# Results: band gap and electron affinity of films that contain oxygen

The table below lists the band gap and electron affinity of 12 films that contain oxygen, all calculated with PBE in VASP 6.6.1. Structures were not relaxed in these runs but taken from a prior relaxation with PBEsol.

\begin{tabular}{lrrrr}
\hline
crystal & crystal structure & film & band gap (eV) & electron affinity (eV) \\
\hline
BeO(110) & P4\_2/mnm & 14.7 Å & 5.464 & 1.7 \\
HfO2(001) & rutile & 8.0 Å & 3.207 & 2.0 \\
MgSiO3(100) & C2/m & 15.5 Å & 3.280 & 3.2 \\
ScNbO4(001) & P2/c & 10.1 Å & 3.082 & 3.7 \\
TaAlO4(010) & Pbcn & 16.9 Å & 3.316 & 3.7 \\
ZrTiO4(001) & I4\_1/a & 5.2 Å & 3.230 & 4.1 \\
Al3GaO6(11-20) & R-3 & 7.3 Å & 3.058 & 4.2 \\
Ag2O(111) & – & 11 Å, O at the surface & 0.411 & 4.6 \\
ZnCdO2(11-20) & P3m1 & 10.1 Å & 0.702 & 5.0 \\
NbGaO4(010) & Cmmm & 10.0 Å & 1.722 & 5.5 \\
Ge3Sn3S4O8(001) & – & 8 Å, S at the surface & 0.515 & 5.7 \\
Ge2SnO6(001) & C2/c & 8.0 Å & 1.075 & 5.9 \\
\hline
\end{tabular}

The band gap ranges from 0.411 eV for Ag2O(111) up to 5.464 eV for BeO(110). Crystals with a larger band gap mostly show a smaller electron affinity, with some exceptions. Comparing Ge2SnO6(001) and Ag2O(111) shows an exception. The band gap is larger for Ge2SnO6(001) (1.075 eV) than for Ag2O(111) (0.411 eV). The electron affinity, however, is larger for Ge2SnO6(001) (5.9 eV) than for Ag2O(111) (4.6 eV). The band gap of HfO2(001) and of ZrTiO4(001) is nearly identical, at 3.207 eV and 3.230 eV, yet the electron affinity is 2.0 eV for HfO2(001) and 4.1 eV for ZrTiO4(001).